## Results for crystals that contain bismuth: band gaps

This table gives the band gaps of 10 crystals that contain bismuth. The values are results of calculations with HSE06 in VASP 6.6.1. The crystal structures had been relaxed beforehand with PBEsol. The mean atomic mass depends only on the formula. It is therefore not an outcome of the calculations.

| crystal | band gap (eV) | mean atomic mass (u) |
|---|---|---|
| NaTiSnBiO6 (R3) | 3.50 | 49.5 |
| LaAl2BiO6 (P4/nbm) | 4.09 | 49.8 |
| ScBiO3 (Pnma) | 3.96 | 60.4 |
| NbBiO4 (Cmmm) | 2.25 | 61.0 |
| Ba2TaBiO6 (Pmm2) | 2.77 | 76.1 |
| CdBiBrO2 (P2_1/m) | 3.68 | 86.7 |
| PbBiO3 (cubic perovskite) | 0.00 | 92.8 |
| Bi2O3 (P31c) | 2.45 | 93.2 |
| CaScBiTe2Se2 (P2/m) | 1.25 | 101.0 |
| CsZn4Bi2As (P4/mmm) | 0.00 | 110.9 |

An inverse trend is visible. Crystals with a larger band gap mostly show a lower mean atomic mass. ScBiO3 is an exception. Its band gap is larger than that of NaTiSnBiO6 (3.96 eV against 3.50 eV). Yet its mean atomic mass, 60.4 u, is higher than that of NaTiSnBiO6, 49.5 u. Another exception appears when CdBiBrO2 is compared with NbBiO4. CdBiBrO2 has a larger band gap (3.68 eV against 2.25 eV). Its mean atomic mass is still higher (86.7 u against 61.0 u). The results say nothing about whether every crystal here can be made. Several may exist only on paper.